Computed lattice parameter b, lattice parameter a and formation energy for a set of crystals of space group Aem2 that contain arsenic

For 13 crystals of space group Aem2 that contain arsenic we collect here the lattice parameter b, lattice parameter a and formation energy, obtained from calculations with PBEsol in VASP. Unlike the other columns, the mean atomic mass is not calculated but read off from the formula.

```
crystal	mean atomic mass (u)	b (Å)	a (Å)	formation energy (eV/atom)
CdSiAs2	72.58	8.201	8.284	-0.0515
CdSnAs2	95.24	8.641	8.624	-0.0634
MgGa2SiAs4	61.44	7.977	8.030	-0.2605
Cd2GeSnAs4	89.48	8.477	8.479	-0.0331
MgZnSn2As4	78.35	8.407	8.412	-0.1788
CdPbAs2	117.36	8.766	8.748	0.0886
AlIn3AsP3	67.41	8.229	8.249	-0.2794
Ga4As2PN	59.21	7.537	7.539	-0.3062
MgIn2SnAs4	84.04	8.571	8.578	-0.2223
Cd2SiSnAs4	83.91	8.455	8.468	-0.0660
Zn2GeSnAs4	77.72	8.154	8.131	-0.1074
GaInAs2	83.60	8.305	8.337	-0.2431
Al4SbAs2P	51.31	8.131	8.138	-0.3579
```

The lattice parameter a and the lattice parameter b broadly go together: where the lattice parameter a is larger, the lattice parameter b is usually larger as well. A counterexample is provided by CdSiAs2 and AlIn3AsP3. With a lattice parameter a of 8.284 Å, CdSiAs2 lies above AlIn3AsP3 at 8.249 Å, but its lattice parameter b, at 8.201 Å, is smaller than the 8.229 Å found for AlIn3AsP3. For the 3 crystals that contain gallium, the lattice parameter b averages 7.940 Å. The other crystals in the table average 8.403 Å. The lattice parameter b is largest for CdPbAs2 (8.766 Å) and smallest for Ga4As2PN (7.537 Å).